For 15 palladium-doped crystals, the table gives the distance to the site's neighbours and change in volume per atom as calculated with MACE-MPA-0 in MACE.

| crystal | crystal structure | defect | mean distance to neighbours (Å) | change in volume (%) |
|---|---|---|---|---|
| MnFeNi6 | Fm-3m | Pd-doped, cell of 32 atoms | 2.573 | 1.5 |
| Al2CoNi | P2/m | Pd-doped, cell of 32 atoms | 2.662 | 1.4 |
| Al2Cu | I4/mcm | Pd-doped, cell of 24 atoms | 2.602 | 1.4 |
| SiC | P6_3mc | Pd-doped, cell of 48 atoms | 2.079 | 1.3 |
| CuPN2 | I-42d | Pd-doped, cell of 64 atoms | 2.286 | 0.8 |
| HfTiO4 | Pmma | Pd-doped, cell of 24 atoms | 2.047 | 0.8 |
| Cu2ZnSnS4 | I-4 | Pd-doped, +2% biaxial strain in the (001) plane, cell of 32 atoms | 2.419 | 0.7 |
| CaRh2 | cubic Laves | Pd-doped, cell of 24 atoms | 2.728 | 0.4 |
| ZnTe | wurtzite | Pd-doped, cell of 36 atoms | 2.670 | 0.1 |
| W | bcc | Pd-doped, cell of 32 atoms | 2.782 | 0.0 |
| AlPt3 | P4/mbm | Pd-doped, cell of 32 atoms | 2.756 | 0.0 |
| Al2Pt | antifluorite | Pd-doped, cell of 24 atoms | 2.574 | -0.1 |
| YAgAu4 | F-43m | Pd-doped, cell of 24 atoms | 2.749 | -0.5 |
| SnO2 | I4_1/amd | Pd-doped, cell of 30 atoms | 2.079 | -0.7 |
| InP | zinc blende | Pd-doped, cell of 32 atoms | 2.396 | -2.1 |

Of all the crystals listed, Pd-doped W has the largest distance to the site's neighbours (2.782 Å) and Pd-doped HfTiO4 the smallest (2.047 Å). For these crystals, the change in volume per atom does not follow the distance to the site's neighbours in any clear way. Take Pd-doped Al2Cu (distance to the site's neighbours 2.602 Å, change in volume per atom 1.4 %) and Pd-doped Al2Pt (distance to the site's neighbours 2.574 Å, change in volume per atom -0.1 %): nearly the same distance to the site's neighbours, but clearly different change in volume per atom.